## Crystals of space group Pmc2_1: densities of states near the Fermi level

Below are 9 crystals of space group Pmc2_1 with their densities of states near the Fermi level. The values come from PBEsol calculations run in VASP. The mean atomic mass is not a calculated result. It follows from the chemical formula.

```
crystal	mean atomic mass (u)	DOS within 0.2 eV of the Fermi level (states/eV per atom)
CoPtSi2	77.5	0.23
CoPdSi2	55.4	0.28
CoNiSi2	43.4	0.33
HfPdSi2	85.3	0.36
PdPt2Si	131.2	0.44
TaAl2Pt	107.5	0.50
HfTiB2	62.0	0.51
TiVS2	40.7	0.60
TiAl2Rh	51.2	0.84
```

The density of states near the Fermi level is highest for TiAl2Rh, at 0.84 states/eV per atom, and lowest for CoPtSi2, at 0.23 states/eV per atom. The density of states near the Fermi level and the mean atomic mass show no clear relation in this table. Crystals that contain titanium, 3 in all, average 0.65 states/eV per atom in density of states near the Fermi level, against 0.36 states/eV per atom for the rest.